## A table of mean nearest-neighbour distance, formation energy and density for crystals of space group R-3m

Here we look at 6 crystals of space group R-3m. Their mean nearest-neighbour distance, formation energy and density, given in the table, come from calculations with PBEsol carried out in VASP.

| crystal | mean nearest-neighbour distance (Å) | formation energy (eV/atom) | density (g/cm³) |
|---|---|---|---|
| CuAg7O4 | 1.987 | -0.1235 | 7.364 |
| Ca2MgP2O8 | 1.688 | -2.8148 | 3.454 |
| NiRuW4 | 2.492 | 0.8245 | 15.018 |
| Zr3Hf2CN4 | 2.272 | -1.8062 | 9.829 |
| Cu3Pb | 2.597 | 0.1311 | 10.887 |
| NiIr3Si8 | 2.410 | -0.5419 | 8.077 |

The mean nearest-neighbour distance is largest for Cu3Pb, at 2.597 Å, and smallest for Ca2MgP2O8, at 1.688 Å. As a rule, though not without exceptions, a higher density goes together with a larger mean nearest-neighbour distance in this table. NiRuW4 and Cu3Pb go against this tendency. NiRuW4 has the higher density (15.018 g/cm³ against 10.887 g/cm³), yet its mean nearest-neighbour distance is smaller: 2.492 Å against 2.597 Å.